The table lists the effective electron mass and formation energy of 6 crystals of space group P2/m. All values were calculated with PBE in SIESTA 5.4.2.

```
crystal,electron mass (mₑ),formation energy (eV/atom)
Mg4SiSnO8,0.33,-2.50
Ca4SnPbO8,0.42,-2.37
Mg3ZnCdO5,0.25,-2.23
Zn4SiSnO8,0.22,-1.76
MgZn4CdO6,0.18,-1.57
ZnHgPb6Se8,0.17,-0.53
```

A higher formation energy usually goes with a smaller effective electron mass in this table. The trend fails for Ca4SnPbO8 against Mg4SiSnO8. Formation energy: -2.37 eV/atom and -2.50 eV/atom. Effective electron mass: 0.42 mₑ and 0.33 mₑ. The effective electron mass of Ca4SnPbO8 is larger despite the higher formation energy. The formation energy is highest for ZnHgPb6Se8 and lowest for Mg4SiSnO8. The two values are -0.53 eV/atom and -2.50 eV/atom.